# Calculated density of states near the Fermi level and mean nearest-neighbour distance for crystals of space group C2/m

Table lists 9 crystals of space group C2/m with density of states near the Fermi level and mean nearest-neighbour distance, calculated with HSE06 in the unnamed plane-wave code.

| crystal | DOS within 0.2 eV of the Fermi level (states/eV per atom) | mean nearest-neighbour distance (Å) |
|---|---|---|
| Al5Ag | 0.358 | 2.853 |
| Al5Cu | 0.360 | 2.770 |
| Ta4NbMo | 0.819 | 2.766 |
| NbW4Mo | 0.304 | 2.738 |
| TaPt5 | 0.429 | 2.729 |
| Al5Ni | 0.317 | 2.687 |
| NbMoSi4 | 0.226 | 2.621 |
| NiCuAu2Sn4 | 0.276 | 2.620 |
| CoGe | 0.281 | 2.349 |

Of all entries, Al5Ag has the largest mean nearest-neighbour distance and CoGe the smallest (2.853 Å and 2.349 Å). In most rows a higher density of states near the Fermi level goes with a larger mean nearest-neighbour distance. Exception: Ta4NbMo has the higher density of states near the Fermi level (0.819 states/eV per atom vs 0.358 states/eV per atom for Al5Ag), but its mean nearest-neighbour distance is smaller (2.766 Å vs 2.853 Å).